# Table of density of states near the Fermi level, surface energy and work function for films that contain tin

The table lists density of states near the Fermi level, surface energy and work function for 9 films that contain tin. All values were calculated with r2SCAN in VASP.

\begin{tabular}{lrrrrr}
\hline
crystal & crystal structure & film & DOS within 0.2 eV of the Fermi level (states/eV per atom) & surface energy (J/m²) & work function (eV) \\
\hline
AuSn(110) & CsCl type & 14.8 Å & 0.42 & 0.4 & 4.38 \\
SnAs(110) & rock salt & 16.2 Å & 0.38 & 0.5 & 4.67 \\
NiPdSn4(101) & P4/mmm & 14.6 Å & 0.42 & 0.6 & 4.31 \\
SnC(11-20) & R-3m & 5.3 Å & 0.34 & 0.6 & 3.95 \\
FeSn(10-11) & P6/mmm & 5.2 Å & 0.68 & 1.1 & 4.57 \\
Ni3Ag2Sn2(010) & Cm & 10.0 Å & 0.61 & 1.1 & 4.50 \\
RuSn2(100) & I4/mcm & 15.9 Å & 0.68 & 1.2 & 4.39 \\
ZrHfSn(10-10) & P-62m & 6.7 Å & 1.27 & 1.9 & 3.94 \\
Nb8Sn(100) & I4/mmm & 9.8 Å & 1.13 & 2.6 & 3.82 \\
\hline
\end{tabular}

Surface energy and density of states near the Fermi level tend to rise together. Where the surface energy is higher, the density of states near the Fermi level is mostly higher. Compare SnC(11-20) with AuSn(110). SnC(11-20) has the higher surface energy (0.6 J/m² against 0.4 J/m²), but its density of states near the Fermi level is lower (0.34 states/eV per atom against 0.42 states/eV per atom). The highest density of states near the Fermi level is that of ZrHfSn(10-10), at 1.27 states/eV per atom. The lowest density of states near the Fermi level is that of SnC(11-20), at 0.34 states/eV per atom.